For 7 films that contain sodium, the band gap, electron affinity and ionisation energy were computed with PBE+D3(BJ) using CP2K 2026.2, and the results are collected in the following table. These calculations start from structures relaxed with a different method, PBE.

```
crystal          crystal structure                    film  band gap (eV)  electron affinity (eV)  ionisation energy (eV)
Na6Cu2HgO6(110)                  –  7 Å, Cu at the surface          0.339                     4.0                   4.336
Na6Ca2HgO6(110)                  –  7 Å, Ca at the surface          0.702                     1.7                   2.380
Na6HgPb2O6(110)                  –  7 Å, Pb at the surface          1.395                     2.9                   4.296
Na4AgCl5(100)                 Immm                   6.0 Å          1.469                     3.5                   4.979
Na2Ag2TeO(100)                Cmm2                  16.3 Å          1.571                     2.7                   4.238
NaSbO3(10-11)                  R-3                  13.5 Å          1.676                     4.6                   6.307
Na2HgO2(110)                     –  7 Å, Hg at the surface          1.875                     2.9                   4.783
```

The ionisation energies range from 2.380 eV for Na6Ca2HgO6(110) to 6.307 eV for NaSbO3(10-11). A broad positive relation between electron affinity and ionisation energy is observed: a larger electron affinity mostly goes with a higher ionisation energy. A counterexample is Na6Cu2HgO6(110), whose electron affinity (4.0 eV) is larger than that of Na4AgCl5(100) (3.5 eV) but whose ionisation energy (4.336 eV) is lower than the value for Na4AgCl5(100) (4.979 eV). The 4 crystals that contain mercury have a mean ionisation energy of 3.949 eV, against 5.175 eV for the rest.